Here are 10 crystals that contain tin with their volume per atom and density of states near the Fermi level. Every value comes from an r2SCAN calculation in VASP.

| crystal | structure | volume per atom (Å³) | DOS within 0.2 eV of the Fermi level (states/eV per atom) |
|---|---|---|---|
| Ge3Sn | P2_1/m | 25.804 | 0.1 |
| HfTaSnO6 | Imm2 | 10.750 | 0.1 |
| Si4SnC | P3m1 | 18.775 | 0.2 |
| GaCu4Ag2Sn | Amm2 | 14.806 | 0.3 |
| AgSn | R-3m | 21.866 | 0.3 |
| SnBiSbSe4 | R3m | 27.343 | 0.4 |
| ScSn2BiO6 | Amm2 | 14.914 | 0.4 |
| LaPt2Sn | P4/mmm | 21.456 | 0.4 |
| NiAg2Sn | Heusler | 16.764 | 0.5 |
| Ca6SiSnN2 | Fm-3m | 22.754 | 0.8 |

In this table, volume per atom and density of states near the Fermi level show no clear relation. Looking at volume per atom, the range runs from 10.750 Å³ for HfTaSnO6 up to 27.343 Å³ for SnBiSbSe4.